Listed in the table are the Debye temperature, Young's modulus, elastic constant C12 and formation energy of 13 crystals that contain boron, computed with PBEsol using the GPAW code.

```
crystal            elastic Debye temperature (K)  Young's modulus (GPa)  C12 (GPa)  formation energy (eV/atom)
VB2 (P6/mmm)                             1157.33                  592.6     124.20                      -0.779
GaB2SbAs2 (I-4m2)                         449.62                  173.3      26.00                       0.145
Ti2AlB (P6_3/mmc)                         601.73                  185.7      83.36                      -0.356
YB6 (Pm-3m)                               719.48                  208.8      30.79                      -0.400
YB2 (P6/mmm)                              804.25                  372.4      46.87                      -0.636
LaB6 (Pm-3m)                              805.63                  323.6      26.90                      -0.560
InBAsP (R3m)                              373.63                  115.7      45.22                       0.123
CuBTe2 (I-42d)                            316.47                  114.4      58.24                       0.139
B3SbAs2 (I-4m2)                           588.16                  256.6      24.40                       0.147
In2BP3 (I-4m2)                            364.17                  105.8      40.55                       0.040
InBSb2 (P-4m2)                            241.96                   72.4      42.77                       0.384
NaBH4 (P4_2/nmc)                          529.27                   33.2      10.24                      -0.335
HfB2 (P6/mmm)                             724.92                  579.8      67.40                      -1.077
```

At one end of the range is VB2, whose Debye temperature is highest in the table at 1157.33 K, and at the other end is InBSb2, whose Debye temperature is lowest, at 241.96 K. As a rule, though not without exceptions, the crystals whose Debye temperature is higher also have a higher Young's modulus. Not every pair follows this pattern. Compare NaBH4 and CuBTe2: NaBH4 has the higher Debye temperature, 529.27 K to 316.47 K, and still its Young's modulus, 33.2 GPa, is lower than the 114.4 GPa of CuBTe2. The Debye temperature of YB6, 719.48 K, is close to the 724.92 K of HfB2, but the two crystals are clearly apart in Young's modulus, with 208.8 GPa and 579.8 GPa.